Computed work function and density of states near the Fermi level for films with (100) faces

For 13 films with (100) faces, the work function and density of states near the Fermi level were calculated with rSCAN in GPAW 26.7.0 and are given in the table. Before these calculations, the structures were relaxed with PBE.

| crystal | crystal structure | film | work function (eV) | DOS within 0.2 eV of the Fermi level (states/eV per atom) |
|---|---|---|---|---|
| Hf4InAg(100) | C2/m | 17.5 Å | 3.953 | 0.982 |
| TiPdSi2(100) | Pmn2_1 | 7.8 Å | 4.701 | 0.504 |
| NbWSi4(100) | C2/m | 8.0 Å | 4.415 | 0.535 |
| ZrHf2TaSi4(100) | – | 11 Å, Ta at the surface | 4.225 | 0.403 |
| ZrNiGe2(100) | Pmn2_1 | 7.9 Å | 4.206 | 0.494 |
| TiNiSi2(100) | – | 8 Å, Ti at the surface | 4.432 | 0.425 |
| NiPdSiGe(100) | Pmn2_1 | 5.2 Å | 4.620 | 0.417 |
| Zn2Al5(100) | C2/m | 9.4 Å | 4.108 | 0.402 |
| CoCuSi2(100) | Pmn2_1 | 10.2 Å | 4.715 | 0.435 |
| ZrHfSi2(100) | – | 11 Å, Zr at the surface | 3.719 | 0.467 |
| Pt2SiGe(100) | Pmn2_1 | 9.1 Å | 4.964 | 0.382 |
| TaAl3(100) | I4/mmm | 9.7 Å | 4.489 | 0.408 |
| HfTiNi2Si4(100) | – | 8 Å, Hf at the surface | 4.199 | 0.363 |

The density of states near the Fermi level ranges from 0.363 states/eV per atom for HfTiNi2Si4(100) to 0.982 states/eV per atom for Hf4InAg(100). In this set, the work function does not follow the density of states near the Fermi level in any clear way.